### Reading a table of films with (100) faces: mean nearest-neighbour distance, work function, density of states near the Fermi level and surface energy

The mean nearest-neighbour distance, work function, density of states near the Fermi level and surface energy of 7 films with (100) faces appear in the table that follows. They come from calculations with vdW-DF-cx, carried out in SIESTA.

```
crystal         crystal structure    film  mean nearest-neighbour distance (Å)  work function (eV)  DOS within 0.2 eV of the Fermi level (states/eV per atom)  surface energy (J/m²)
ReMo2(100)                   Fmmm   7.8 Å                               2.5764                3.71                                                      1.164                    3.8
NbCrN(100)                 P4/nmm   6.0 Å                               2.0049                3.60                                                      0.816                    3.6
HfCoNiSi2(100)              I-4m2   3.7 Å                               2.2681                4.30                                                      0.603                    2.6
TiIrO4(100)                  Cmmm   6.4 Å                               1.9038                5.74                                                      0.485                    1.5
TiNbO4(100)                  Cmmm   9.9 Å                               1.9284                4.90                                                      0.432                    1.2
Li2Sn5(100)                P4/mbm  15.2 Å                               3.0148                3.59                                                      0.355                    0.7
CrO2(100)                P4_2/mnm  11.0 Å                               1.8457                6.01                                                      0.341                    1.4
```

The work function and the mean nearest-neighbour distance broadly move in opposite directions: the crystals with a larger work function are, for the most part, those with a smaller mean nearest-neighbour distance. Compare ReMo2(100) with NbCrN(100): ReMo2(100) has the larger work function, 3.71 eV as against 3.60 eV, and yet its mean nearest-neighbour distance (2.5764 Å) is larger than that of NbCrN(100) (2.0049 Å). Averaged over the 3 crystals that contain oxygen, the work function comes to 5.55 eV, compared with 3.80 eV for the rest.